# Table of maximum zone-centre phonon frequency without LO shift, minimum optical phonon frequency and volume per atom for crystals that contain sulfur

Here are the maximum zone-centre phonon frequency without LO shift, minimum optical phonon frequency and volume per atom of 6 crystals that contain sulfur, as obtained from r2SCAN calculations with VASP.

```
crystal  structure  max. phonon at Γ, no LO shift (cm⁻¹)  min. optical phonon at Γ (cm⁻¹)  volume per atom (Å³)
InPS4          I-4                                 546.2                            84.75                24.854
LaSCl       P4/nmm                                 288.5                           −49.05                27.524
KLuS2         R-3m                                 286.4                           106.79                24.755
Cd2TeS         R3m                                 256.8                            33.24                30.193
GeSnSeS        R3m                                 234.9                            57.29                24.701
Pb2TeS        R-3m                                 166.5                            15.57                30.521
```

The volume per atom and the minimum optical phonon frequency tend to move in opposite directions in this table. An exception to this is InPS4 compared with GeSnSeS. Its volume per atom is larger (24.854 Å³ against 24.701 Å³), and still its minimum optical phonon frequency (84.75 cm⁻¹) is higher than that of GeSnSeS (57.29 cm⁻¹). The extremes of the volume per atom are Pb2TeS at 30.521 Å³ and GeSnSeS at 24.701 Å³.

Negative entries in this table are imaginary frequencies written with a minus sign. Their presence shows that the structure is not stable as given.